**Crystals of two elements: calculated shear modulus and Debye temperature**

The table contains 12 crystals of two elements. For each crystal it shows the shear modulus and Debye temperature, calculated with r2SCAN in the unnamed plane-wave code.

| crystal | shear modulus (GPa) | elastic Debye temperature (K) |
|---|---|---|
| IrO2 (I4_1/amd) | 81.7 | 410.26 |
| NbP (I4_1md) | 114.5 | 553.82 |
| TaAl3 (I4/mmm) | 115.9 | 535.53 |
| WSi2 (I4/mmm) | 209.4 | 633.06 |
| PtAs2 (Pa-3) | 99.2 | 385.20 |
| BaB6 (Pm-3m) | 138.8 | 830.60 |
| WN (wurtzite) | 68.2 | 327.09 |
| MgAu (CsCl type) | 32.5 | 226.79 |
| GeSe (R3m) | 21.8 | 232.48 |
| LaAs (rock salt) | 43.9 | 288.95 |
| MgTe (rock salt) | 34.0 | 294.99 |
| Nb3Se4 (P6_3/m) | 46.1 | 316.55 |

As a rule of thumb for this table, the higher the Debye temperature, the higher the shear modulus. Not every pair of crystals follows it. IrO2 and PtAs2 do not follow this tendency. IrO2 has the higher Debye temperature (410.26 K against 385.20 K), but its shear modulus is lower (81.7 GPa against 99.2 GPa). Of all crystals in the table, BaB6 has the highest Debye temperature and MgAu the lowest.